Maximum atomic spin moments of crystals of two elements

For this part of the report, 6 crystals of two elements were calculated with LDA in GPAW with local orbitals, and their maximum atomic spin moments are given in the table. For the geometry, structures that had previously been relaxed with rev-vdW-DF2 were used. No calculation was needed for the mean atomic mass, as it was obtained from the formula of each crystal.

| crystal | structure | max. spin moment of an atom (μB) | mean atomic mass (u) |
|---|---|---|---|
| FeBr2 | CdI2 type | 3.33 | 72 |
| ReTe2 | CdI2 type | 0.80 | 147 |
| FeCl2 | CdI2 type | 3.38 | 42 |
| VSe2 | CdI2 type | 0.16 | 70 |
| CoBr2 | CdI2 type | 2.35 | 73 |
| TiCl3 | R-3 | 0.74 | 39 |

The maximum atomic spin moment and the mean atomic mass did not appear to be related in any clear way. The maximum atomic spin moment ranged from 0.16 μB for VSe2 to 3.38 μB for FeCl2.